Elastic constant C12 and Poisson's ratio across crystals of space group P-3m1

What follows are the calculated elastic constant C12 and Poisson's ratio of 15 crystals of space group P-3m1. The method was MACE-MPA-0, and the program was MACE 0.3.16.

| crystal | C12 (GPa) | Poisson's ratio |
|---|---|---|
| InAu2BiO4 | 67 | 0.373 |
| CuAuSn2 | 66 | 0.369 |
| MgHfIn2O6 | 116 | 0.369 |
| TiTa2SiC2 | 125 | 0.350 |
| GaIn2SbAs2 | 40 | 0.337 |
| ScNiAu2O4 | 72 | 0.328 |
| Ta3Nb3P4C2 | 132 | 0.326 |
| CoAuSn2 | 75 | 0.324 |
| CrFeP2 | 118 | 0.319 |
| NaLiNi4O6 | 120 | 0.304 |
| HfW2MoN4 | 258 | 0.300 |
| NiRh2 | 170 | 0.291 |
| LuYAl2O6 | 116 | 0.288 |
| BaMg2Bi2 | 22 | 0.256 |
| HfTi2Pb3O9 | 87 | 0.251 |

HfW2MoN4 has the highest elastic constant C12 in the table. The lowest belongs to BaMg2Bi2. Knowing the Poisson's ratio of a crystal here says little about its elastic constant C12.

Split the table in two. The 3 crystals that contain hafnium average 154 GPa in elastic constant C12, and the remaining ones average 94 GPa. By Poisson's ratio, NaLiNi4O6 and HfW2MoN4 are close to twins, at 0.304 and 0.300. By elastic constant C12, they are clearly apart, at 120 GPa and 258 GPa.